# Calculated density, elastic constant C12 and shear modulus of crystals of space group P3m1

This table gives density, elastic constant C12 and shear modulus for 17 crystals of space group P3m1. They were computed in LAMMPS at the EAM level.

\begin{tabular}{lrrr}
\hline
crystal & density (g/cm³) & C12 (GPa) & shear modulus (GPa) \\
\hline
AlCoNi & 6.8 & 149 & 69 \\
Fe2Co5Pt3 & 13.1 & 171 & 55 \\
Ti2Ta & 8.6 & 101 & 42 \\
FeNiPt2 & 16.2 & 192 & 54 \\
TaFe8W3 & 12.7 & 177 & 98 \\
CoPdPt & 14.6 & 199 & 70 \\
Co3PdPt2 & 14.1 & 171 & 66 \\
Fe2CoNi & 8.4 & 150 & 42 \\
Co3Ni2Pd & 9.4 & 129 & 64 \\
Fe8W3Mo & 11.8 & 172 & 98 \\
Al2NiCuPt & 8.4 & 101 & 35 \\
Co2CuAg & 9.2 & 120 & 40 \\
TiTaMo & 10.5 & 117 & 70 \\
CoNiPt & 14.2 & 156 & 58 \\
Co9Cu5 & 8.8 & 131 & 62 \\
Co7Cu3 & 8.8 & 136 & 63 \\
CoNi4Cu2Pt & 11.0 & 138 & 59 \\
\hline
\end{tabular}

- The density and the elastic constant C12 tend to rise together: a higher density usually goes with a higher elastic constant C12.
- TiTaMo and Fe2CoNi go against this tendency. The density of TiTaMo is higher (10.5 g/cm³ against 8.4 g/cm³), yet its elastic constant C12 is lower: 117 GPa against 150 GPa.
- The density is highest for FeNiPt2 (16.2 g/cm³) and lowest for AlCoNi (6.8 g/cm³).